Using r2SCAN in GPAW, we calculated the band gaps of 8 crystals of space group R-3m, and the results are collected in the table below. The structures used here come from an earlier relaxation with rev-vdW-DF2, a different method from the one used for the values. The mean atomic mass in the table is not a calculated result, but follows directly from each formula.

```
crystal	band gap (eV)	mean atomic mass (u)
SnTe	0.0	123
NiI2	0.9	104
NiBr2	1.7	73
NiCl2	2.2	43
HgCl2	2.5	90
CdCl2	4.0	61
ZnCl2	4.9	45
CaCl2	5.7	37
```

CaCl2 has the largest band gap in the table, 5.7 eV, and SnTe the smallest band gap, 0.0 eV. As a loose trend, the band gap is smaller in those crystals whose mean atomic mass is higher. The trend is not without exceptions. The mean atomic mass of CdCl2 is higher than that of NiCl2, 61 u compared with 43 u, but the band gap of CdCl2 is larger: 4.0 eV against 2.2 eV. Moving one element down its group, the band gap falls at every step: NiCl2 2.2 eV, NiBr2 1.7 eV, NiI2 0.9 eV.